### Computed minimum direct gaps for a set of crystals that contain scandium

We calculate the minimum direct gaps of 6 crystals that contain scandium with WC, using PySCF 2.15.1, and collect the results in the table below. The crystal structures were relaxed with HSE06 before these calculations. The mean atomic mass is not a result of the calculations. It follows directly from the formula. Calculations like these leave open whether every crystal in the list can be made, and some of them exist only on paper.

| crystal | structure | minimum direct gap (eV) | mean atomic mass (u) |
|---|---|---|---|
| ScAl3N4 | P-43m | 3.6 | 23 |
| ScB3N4 | P-43m | 3.5 | 17 |
| ScGa3N4 | P-43m | 2.4 | 39 |
| Sc2GaInN4 | P4mm | 0.5 | 41 |
| Sc2AlInN4 | P4mm | 0.4 | 36 |
| YSc2InN4 | P4mm | 0.3 | 44 |

The minimum direct gap and the mean atomic mass mostly move in opposite directions: where the minimum direct gap is larger, the mean atomic mass is usually lower. ScAl3N4 does not fit this tendency: its minimum direct gap is larger than that of ScB3N4 (3.6 eV against 3.5 eV), yet its mean atomic mass is higher, 23 u against 17 u. Averaged over the 3 crystals that contain indium, the minimum direct gap comes to 0.4 eV. The other crystals give a mean of 3.2 eV.